The table below lists the band gaps of 10 crystals that contain selenium, calculated with HSE06@PBE in GPAW. The structures themselves were relaxed with r2SCAN+D3(BJ), not with the method used for the values. Mean atomic masses were taken from the formulas, not from the calculations.

```
crystal,structure,band gap (eV),mean atomic mass (u)
Al3Ga5Se8,P3m1,1.724,66.3
In3Se2S,Cm,1.187,89.1
Sn3Se4S2,P3m1,1.285,81.8
ZrSnSeS3,P3m1,1.299,64.2
SiSeS,Ima2,3.184,46.4
GaIn3Te2SeS,Cm,0.929,97.6
WMoSe3S,Pm,1.304,91.5
InSe,P-6m2,1.024,96.9
MoSe2,P6_3/mmc,1.282,84.6
W2Te2SeS,P3m1,0.902,122.3
```

Crystals with a higher mean atomic mass mostly have a smaller band gap. Sn3Se4S2 and WMoSe3S break the rule: WMoSe3S has a higher mean atomic mass (91.5 u against 81.8 u) and still a larger band gap (1.304 eV against 1.285 eV). Start with the extremes: the band gap is largest for SiSeS, at 3.184 eV, and smallest for W2Te2SeS, at 0.902 eV.